Calculations with PBEsol, carried out in VASP, provide the density and volume per atom of the 8 crystals of space group P4/mmm listed in the table below.

```
crystal,density (g/cm³),volume per atom (Å³)
SrCaMn2O6,5.225,10.60
Co7Ru,10.024,10.64
FeCo6Sb,9.645,11.43
Ti2AlBiO6,6.061,11.72
NbGaPb2O6,8.926,12.52
BaSrZrSnO6,6.272,14.06
NaAs,4.116,19.75
NaBiSe2,6.390,25.33
```

The highest density in the table belongs to Co7Ru, at 10.024 g/cm³, while the lowest is that of NaAs, at 4.116 g/cm³. There is no evident relation in this table between the density of a crystal and its volume per atom. For any crystal, the density equals the mean atomic mass, in u, divided by the volume per atom, in Å³, multiplied by 1.6605 to obtain a value in g/cm³.